### Crystals of two elements: Young's modulus, volume per atom and Poisson's ratio

Here we collect the Young's modulus, volume per atom and Poisson's ratio of 10 crystals of two elements. The values come from calculations with PET-MAD-S 1.6, run in UPET 0.3.1.

| crystal | structure | Young's modulus (GPa) | volume per atom (Å³) | Poisson's ratio |
|---|---|---|---|---|
| LaB6 | Pm-3m | 220.1 | 10.38 | 0.210 |
| TiO2 | I4_1/amd | 143.3 | 11.34 | 0.369 |
| TiC | zinc blende | 120.5 | 13.11 | 0.376 |
| InN | wurtzite | 144.8 | 15.54 | 0.327 |
| InPd5 | R32 | 109.6 | 15.66 | 0.379 |
| Al7Ag | Cmmm | 107.7 | 15.98 | 0.302 |
| Zr2Zn | I4/mmm | 86.8 | 20.37 | 0.342 |
| Li3Mg | Fm-3m | 16.9 | 20.94 | 0.334 |
| CaPb2 | Pnma | 24.7 | 30.84 | 0.381 |
| CaLi | CsCl type | 25.4 | 31.62 | 0.244 |

Of all crystals here, CaLi has the largest volume per atom, with 31.62 Å³. At the other end is LaB6, with 10.38 Å³. The volume per atom tends to fall as the Young's modulus rises. When the Young's modulus is higher, the volume per atom is mostly smaller. CaLi and Li3Mg go against this trend. CaLi has the higher Young's modulus of the two, 25.4 GPa against 16.9 GPa. Yet its volume per atom is larger: 31.62 Å³ against 20.94 Å³.